# Calculated volume per atom and density of crystals of space group P1 that contain aluminium

This table contains 12 crystals of space group P1 that contain aluminium. Their volume per atom and density were computed in the unnamed plane-wave code with PBE. The values of mean atomic mass were obtained from the formula, not from the calculations.

```
crystal          volume per atom (Å³)  mean atomic mass (u)  density (g/cm³)
Ta3NbAl16                          16                    53              5.4
AlIn2N3                            14                    50              5.9
Al3Ga5In2Tl2N12                    13                    52              6.5
AlNi                               13                    43              5.6
Al3Ga4N7                           12                    33              4.3
Hf6Al2O15                          12                    59              8.1
Al4N3                              12                    21              3.0
ScAl3N4                            12                    23              3.3
Al8N7                              11                    21              3.1
Al3GaIn3B3N10                      11                    33              4.9
AlO2                               11                    20              2.9
TiTaAlWC4                          10                    61              9.8
```

The highest density in the table is found for TiTaAlWC4 (9.8 g/cm³), the lowest for AlO2 (2.9 g/cm³). Where the density is higher, the mean atomic mass is mostly higher too. One exception is given by AlIn2N3, whose density (5.9 g/cm³) is higher than that of Ta3NbAl16 (5.4 g/cm³) while its mean atomic mass (50 u) is lower than that of Ta3NbAl16 (53 u). Although the atoms of Ta3NbAl16 are heavier on average, its density is lower than that of AlIn2N3. The reason is that more room is taken up per atom in Ta3NbAl16, 16 Å³ compared with 14 Å³, and density is given by the mean atomic mass over the volume per atom. A mean density of 4.4 g/cm³ is found for the 7 crystals that contain nitrogen, compared with 6.4 g/cm³ for the rest.